13 crystals of space group P2/m. Columns: formation energies. Values calculated with LDA, run in CP2K 2026.2. Mean atomic mass: taken from the formula, not computed.

```
crystal,mean atomic mass (u),formation energy (eV/atom)
Sc8AlInN10,32.08,-2.0522
ScAlCu2O4,32.88,-2.4375
Sc4CCl4O,34.96,-2.3198
Al7Co2Ni5,42.87,-0.6699
Sc2AlIn3N6,45.45,-0.9807
YScInN3,48.45,-1.4840
ZrSnS4,56.36,-1.0570
Ga4Te3Se3,89.86,-0.2941
As4Te4SeS,92.11,-0.0983
Sb4Te4SeS,110.85,-0.1916
Zr2TiSnTe8,114.15,-0.6472
Pb3SeS2,127.45,-0.5752
Bi4Te4SeS,145.74,-0.2777
```

Where the formation energy is higher, the mean atomic mass is mostly higher too. Counterexample: formation energy of As4Te4SeS is higher than that of Pb3SeS2 (-0.0983 eV/atom, -0.5752 eV/atom), yet the mean atomic mass of As4Te4SeS is lower (92.11 u, 127.45 u). As4Te4SeS has the highest formation energy in the table, -0.0983 eV/atom. ScAlCu2O4 has the lowest, -2.4375 eV/atom. Group series As4Te4SeS -0.0983 eV/atom, Sb4Te4SeS -0.1916 eV/atom, Bi4Te4SeS -0.2777 eV/atom: formation energy goes down at each step.

Calculations like these say nothing about whether each crystal can actually be made. Some of them exist only on paper.